The values of maximum gap near the Fermi level and substitution energy below were calculated, not measured. They cover 15 point defects in crystals that contain selenium and were obtained with PBEsol in the unnamed plane-wave code.

| crystal | crystal structure | defect | max. gap near the Fermi level (eV) | substitution energy (eV) |
|---|---|---|---|---|
| Cd3SeS2 | Cm | As-doped, cell of 36 atoms | 0.53 | 2.1 |
| TaCu3Se4 | P-43m | Sb-doped, cell of 32 atoms | 1.27 | 2.1 |
| Ga2Se3 | Cc | Bi-doped, cell of 50 atoms | 0.69 | 1.8 |
| Zn4SeS3 | R3m | Cu-doped, cell of 32 atoms | 1.54 | 1.7 |
| InAgSe2O8 | C2/m | S-doped, cell of 48 atoms | 0.83 | 1.5 |
| ZrSe2 | P2_1/c | N-doped, cell of 24 atoms | 0.50 | 1.3 |
| Zn4CdTe4Se | Imm2 | Ag-doped, cell of 50 atoms | 1.01 | 1.2 |
| ZnAg2GeSe4 | I-4 | B-doped, cell of 40 atoms | 0.25 | 1.0 |
| Mg2Cd3Se5 | I-4m2 | I-doped, cell of 50 atoms | 1.19 | 0.9 |
| IrSnSe | P2_1/c | P-doped, cell of 36 atoms | 0.28 | 0.7 |
| Cd3Se2S | Cm | Cl-doped, cell of 36 atoms | 0.59 | 0.5 |
| CdAg2SnSe2S2 | Fmm2 | Br-doped, cell of 32 atoms | 0.28 | 0.2 |
| MgSe | zinc blende | Ca-doped, cell of 54 atoms | 2.51 | -0.8 |
| K3NaSe2O8 | P-3m1 | V-doped, cell of 42 atoms | 3.73 | -3.5 |
| Ag3SeNO3 | R3c | P-doped, cell of 32 atoms | 0.68 | -5.0 |

No clear pattern links the maximum gap near the Fermi level to the substitution energy in this set. With a maximum gap near the Fermi level of 0.69 eV, Bi-doped Ga2Se3 nearly matches P-doped Ag3SeNO3 at 0.68 eV. The substitution energy is 1.8 eV for Bi-doped Ga2Se3 but -5.0 eV for P-doped Ag3SeNO3.